# Mean nearest-neighbour distance and minimum direct gap of films with (11-20) faces

The mean nearest-neighbour distance and minimum direct gap in this table came from PBE calculations run in GPAW, one for each of the 8 films with (11-20) faces.

```
crystal         crystal structure    film  mean nearest-neighbour distance (Å)  minimum direct gap (eV)
YAlN2(11-20)                  R3m   6.8 Å                               1.9569                     1.43
Al2CS(11-20)                  R3m  13.8 Å                               2.0256                     0.87
Cs2PtC2(11-20)              P-3m1   8.6 Å                               2.1653                     0.89
Al3AsP2(11-20)               P3m1   9.9 Å                               2.3761                     1.09
GaAs(11-20)              wurtzite  10.2 Å                               2.4742                     1.13
MgSnAs2(11-20)                R3m   8.6 Å                               2.5800                     0.56
GeTe(11-20)                   R3m  10.6 Å                               2.7331                     0.67
CdSnTe2(11-20)               R-3m   4.5 Å                               2.8456                     1.32
```

Knowing the mean nearest-neighbour distance of a crystal in this set told us little about its minimum direct gap. The largest minimum direct gap in the table belonged to YAlN2(11-20) (1.43 eV), and the smallest minimum direct gap belonged to MgSnAs2(11-20) (0.56 eV).